# Table: distance to the site's neighbours and maximum atomic spin moment for point defects in crystals that contain iron

We look at 11 point defects in crystals that contain iron in this table. The columns hold the distance to the site's neighbours and maximum atomic spin moment. Every value was calculated with VASP using r2SCAN.

| crystal | crystal structure | defect | mean distance to neighbours (Å) | max. spin moment of an atom (μB) |
|---|---|---|---|---|
| FePd3 | Cu3Au type | 12.5% Mn | 2.76 | 4.106 |
| LaFe2BiO6 | R3 | Pb-doped, cell of 30 atoms | 2.27 | 3.973 |
| Na4FeO4 | P-1 | 12.5% Mg | 2.08 | 3.915 |
| NaFeO2 | P4_12_12 | Ni-doped, cell of 32 atoms | 1.84 | 3.808 |
| MnFeCo3Ni3 | P4mm | 8.33% Pd | 2.56 | 3.523 |
| KFeSe2 | C2/c | Ti-doped, cell of 32 atoms | 2.41 | 3.383 |
| Fe | bcc | 12.5% Pd | 2.52 | 2.899 |
| Fe3Ge | Fm-3m | Ni-doped, cell of 32 atoms | 2.49 | 2.718 |
| GaFe3 | Cu3Au type | Sn-doped, cell of 32 atoms | 2.65 | 2.566 |
| LiLa2FeO6 | R-3 | Mn-doped, cell of 40 atoms | 1.86 | 2.550 |
| Nb2FePtSn2 | I-42d | Tl-doped, cell of 24 atoms | 2.91 | 1.524 |

In this table, knowing the distance to the site's neighbours of a crystal tells you little about its maximum atomic spin moment. The two are not clearly linked. Look at the 4 crystals that contain oxygen. On average their distance to the site's neighbours is 2.01 Å. For all the others it is 2.61 Å. Take Ni-doped NaFeO2 and Mn-doped LiLa2FeO6. By distance to the site's neighbours they are almost twins, at 1.84 Å and 1.86 Å. By maximum atomic spin moment they differ clearly, at 3.808 μB and 2.550 μB.